Calculated volume per atom, density of states near the Fermi level and elastic constant C12 for crystals of four elements

The following table contains calculated values: the volume per atom, density of states near the Fermi level and elastic constant C12 of 6 crystals of four elements, obtained with r2SCAN in the unnamed code.

| crystal | structure | volume per atom (Å³) | DOS within 0.2 eV of the Fermi level (states/eV per atom) | C12 (GPa) |
|---|---|---|---|---|
| YSc2InAs4 | I4/mmm | 22.5 | 0.10 | 38.37 |
| AlFeAu2O4 | R-3m | 11.7 | 0.15 | 99.46 |
| Ba2ZrNbO6 | P4/mmm | 14.3 | 0.23 | 90.87 |
| HfTaNb2C4 | I-4m2 | 11.5 | 0.29 | 117.31 |
| ZrHfNb2N4 | P-6m2 | 11.2 | 0.37 | 182.22 |
| Zr2Mo2CN | I-4m2 | 14.4 | 0.76 | 127.94 |

- ZrHfNb2N4 shows the highest elastic constant C12 in the table (182.22 GPa), while the lowest belongs to YSc2InAs4 (38.37 GPa).
- A tendency can be seen in the table: a higher density of states near the Fermi level mostly comes with a higher elastic constant C12.
- Compare Ba2ZrNbO6 with AlFeAu2O4. The density of states near the Fermi level is higher for Ba2ZrNbO6 (0.23 states/eV per atom, against 0.15 states/eV per atom), while the elastic constant C12 of Ba2ZrNbO6 is lower (90.87 GPa, against 99.46 GPa).
- For the 3 crystals that contain zirconium, the elastic constant C12 averages 133.68 GPa, against 85.05 GPa for the other crystals.